Calculated mean nearest-neighbour distance and surface energy of films with (110) faces

MACE calculations with MACE-MPA-0 supplied the mean nearest-neighbour distance and surface energy of the 12 films with (110) faces tabulated below.

| crystal | crystal structure | film | mean nearest-neighbour distance (Å) | surface energy (J/m²) |
|---|---|---|---|---|
| Cd2As2O7(110) | C2/m | 5.6 Å | 1.8196 | 0.45 |
| CaB6(110) | Pm-3m | 14.6 Å | 1.8608 | 2.47 |
| Nb6C5(110) | C2/m | 4.5 Å | 2.0727 | 2.39 |
| Ti2CN(110) | P4/mmm | 6.4 Å | 2.0987 | 2.03 |
| InCuSe2(110) | I-42d | 4.2 Å | 2.4317 | 0.32 |
| TaAlCoRu(110) | P4mm | 4.4 Å | 2.4867 | 2.00 |
| InP(110) | zinc blende | 12.5 Å | 2.5501 | 0.56 |
| MnAlCdCu(110) | P4mm | 8.0 Å | 2.5992 | 1.15 |
| FePd(110) | P4/mmm | 15.3 Å | 2.6619 | 1.73 |
| ScZrCu2(110) | P4/mmm | 4.5 Å | 2.6862 | 1.27 |
| TaWMo(110) | I4mm | 11.2 Å | 2.7152 | 2.96 |
| BaS(110) | rock salt | 20.2 Å | 3.1519 | 0.65 |

Between Cd2As2O7(110), at 1.8196 Å, and BaS(110), at 3.1519 Å, lie all other mean nearest-neighbour distances of the table. In this set, the mean nearest-neighbour distance does not follow the surface energy in any recognizable way.